# Density of states near the Fermi level and work function of sheets that contain selenium

The values in the following table are the density of states near the Fermi level and work function of 6 sheets that contain selenium. I obtained them from LDA calculations carried out in SIESTA. The structures used here had been relaxed beforehand with rev-vdW-DF2, not with the method of the calculations themselves.

| crystal | form | DOS within 0.2 eV of the Fermi level (states/eV per atom) | work function (eV) |
|---|---|---|---|
| NbFeSe2O2 | 2 layers | 0.7 | 5.5 |
| Fe2NiSe3 | single layer | 0.7 | 4.5 |
| CrAsSe4 | single layer | 0.5 | 5.8 |
| CrPt3Se8 | single layer | 0.5 | 5.7 |
| MnPSe3 | single layer | 0.4 | 5.0 |
| Ta2PdSe6 | 2 layers | 0.1 | 5.4 |

I find the largest work function for CrAsSe4 and the smallest for Fe2NiSe3, at 5.8 eV and 4.5 eV respectively. In this table the density of states near the Fermi level and the work function show no clear relation.